# Point defects in crystals that contain silicon: calculated maximum gap near the Fermi level and change in volume per atom

The table below lists 12 point defects in crystals that contain silicon together with their maximum gap near the Fermi level and change in volume per atom, all of which were calculated with SCAN in VASP 6.6.1.

| crystal | crystal structure | defect | max. gap near the Fermi level (eV) | change in volume (%) |
|---|---|---|---|---|
| Mg2Si | antifluorite | P-doped, cell of 24 atoms | 0.224 | -0.96 |
| SnSiO4 | Cmmm | 12.5% N | 1.815 | 1.84 |
| SiSn | R3m | 4.76% Al | 0.216 | 0.22 |
| SiGe | R3m | Bi-doped, cell of 42 atoms | 0.383 | 1.61 |
| Si3N4 | I-43d | S-doped, cell of 28 atoms | 3.518 | 4.71 |
| SiSnC2 | P3m1 | 25% Ga | 0.993 | 2.45 |
| Ti2Si3C5 | R3m | 6.67% N | 0.954 | -0.61 |
| SiC | P3m1 | 5% B | 1.426 | 1.13 |
| RuSi | P2_13 | 25% Fe | 0.293 | -4.20 |
| Si5Ge | Imm2 | 20% As | 0.822 | 1.31 |
| SiGe2SnO8 | Imm2 | 25% B | 2.011 | 0.53 |
| Si5Sn | P3m1 | 5% Ga | 0.232 | 0.19 |

S-doped Si3N4 stands out with a change in volume per atom of 4.71 %, the largest in the table, while the change in volume per atom of RuSi with 25% Fe, at -4.20 %, is the smallest. A general trend links the two properties, in that a larger maximum gap near the Fermi level usually comes with a larger change in volume per atom. A counterexample is provided by RuSi with 25% Fe, whose maximum gap near the Fermi level of 0.293 eV is larger than the 0.216 eV of SiSn with 4.76% Al, while its change in volume per atom (-4.20 %) is nevertheless smaller than the 0.22 % of SiSn with 4.76% Al. Likewise, SiGe2SnO8 with 25% B has a larger maximum gap near the Fermi level than Bi-doped SiGe, at 2.011 eV compared with 0.383 eV, and yet the change in volume per atom of SiGe2SnO8 with 25% B (0.53 %) is smaller than that of Bi-doped SiGe (1.61 %).